Here we compare 8 films with (100) faces. For each one the table gives the electron affinity and minimum direct gap. The values come from PBE calculations in VASP.

```
crystal	crystal structure	film	electron affinity (eV)	minimum direct gap (eV)
K2CdSiSe4(100)	I-4	3.8 Å	3.56	1.586
Si3Sn(100)	Fmm2	8.1 Å, H-capped	3.56	1.274
Al3Ga2As5(100)	I-4m2	4.1 Å	3.71	1.758
AlGaInAs3(100)	Imm2	4.2 Å	3.76	1.413
InB2Sb3(100)	Imm2	3.9 Å	3.82	1.081
Al2Ga3Sb5(100)	I-4m2	4.4 Å	3.95	0.998
Tl2CdSnTe4(100)	I-42m	13.0 Å	4.50	0.926
Si2C(100)	Imm2	6.4 Å	4.85	0.532
```

Crystals with a larger electron affinity mostly have a smaller minimum direct gap. An exception is Al3Ga2As5(100) against Si3Sn(100): Al3Ga2As5(100) has the larger electron affinity of the two (3.71 eV against 3.56 eV), yet its minimum direct gap of 1.758 eV is larger than that of Si3Sn(100) (1.274 eV).